## Calculated transverse speed of sound, longitudinal speed of sound and density for crystals that contain mercury

The table below lists 20 crystals that contain mercury with their transverse speed of sound, longitudinal speed of sound and density, all calculated with PET-OMat-S+D3(BJ) in UPET 0.3.1. It is worth remembering that not all crystals considered here are known to be makeable. Calculations of this kind cannot settle that, and some exist only on paper.

```
crystal	structure	transverse speed of sound (km/s)	longitudinal speed of sound (km/s)	density (g/cm³)
Hg2TeS	P3m1	1.081	2.7	7.6
Hg4Te3Se	Cm	1.196	2.6	7.8
Hg4Te3Se	P3m1	1.244	2.7	7.8
Cd2HgTe3	I-4m2	1.251	2.8	6.4
Hg2TeSe	R3m	1.304	2.8	7.8
ZnHg4Te5	Imm2	1.378	2.8	7.4
Hg2SeS	P3m1	1.385	3.0	7.7
MgHgTe2	R3m	1.391	3.0	5.9
Hg2SeS	P-4m2	1.428	3.1	7.7
Cd4HgTe2Se3	Cm	1.431	3.2	6.1
Cd3HgTeSe2S	Cm	1.478	3.2	6.0
Cd4HgSe5	Imm2	1.506	3.3	6.0
HgZnTe2	R3m	1.530	3.1	6.8
CdHgS2	P3m1	1.581	3.6	6.1
KHgSb	P6_3/mmc	1.588	2.8	5.9
ZnHgSe2	Cm	1.625	3.4	6.8
Mg5Cd6HgTe6S6	P31m	1.630	3.6	4.7
Cd5HgSeS5	Cm	1.687	3.8	5.4
Cd2HgS3	P3m1	1.691	3.7	5.7
Cu2HgSiTe4	Aem2	1.701	3.5	6.5
```

The density of Cd2HgTe3 (6.4 g/cm³) is close to that of Cu2HgSiTe4 (6.5 g/cm³). Their transverse speed of sound, however, is quite different, 1.251 km/s for Cd2HgTe3 and 1.701 km/s for Cu2HgSiTe4. Crystals with a higher density mostly have a lower transverse speed of sound, although this is a tendency rather than a strict rule. Not every pair follows this. Although ZnHgSe2 has a higher density than MgHgTe2 (6.8 g/cm³ against 5.9 g/cm³), its transverse speed of sound is higher (1.625 km/s against 1.391 km/s). We see the same kind of departure when comparing Hg2SeS (P-4m2) with Cd2HgTe3. Here Hg2SeS (P-4m2) has the higher density, 7.7 g/cm³ as opposed to 6.4 g/cm³, and yet its transverse speed of sound (1.428 km/s) is higher than that of Cd2HgTe3 (1.251 km/s). Averaged over the 8 crystals that contain cadmium, the density is 5.8 g/cm³, compared with 7.1 g/cm³ for the remaining crystals.